Crystals of space group P6_3/mmc that contain bismuth: elastic constant C13, elastic constant C12 and lattice parameter a

For 8 crystals of space group P6_3/mmc that contain bismuth, the elastic constant C13, elastic constant C12 and lattice parameter a were calculated with PET-OMAD-S in UPET and collected in the table below.

| crystal | C13 (GPa) | C12 (GPa) | a (Å) |
|---|---|---|---|
| SrAl2Bi2 | 24 | 24.70 | 4.4540 |
| Li3Bi | 2 | 11.82 | 4.7474 |
| BaAgBi | 20 | 28.93 | 4.9220 |
| BaLiBi | 17 | 11.00 | 4.9699 |
| Zn2Bi | 48 | 136.51 | 5.0443 |
| Cd2Bi | 36 | 70.63 | 5.3098 |
| Pb2Bi | 24 | 54.41 | 5.6216 |
| K3Bi | 3 | 8.52 | 6.1152 |

In most pairs of crystals, the one with the higher elastic constant C12 also had the higher elastic constant C13. Li3Bi and BaLiBi did not fit this. The elastic constant C12 of Li3Bi was higher (11.82 GPa against 11.00 GPa), but its elastic constant C13, 2 GPa, was lower than the 17 GPa of BaLiBi. At the two ends of the range of elastic constant C12 stood Zn2Bi with 136.51 GPa and K3Bi with 8.52 GPa.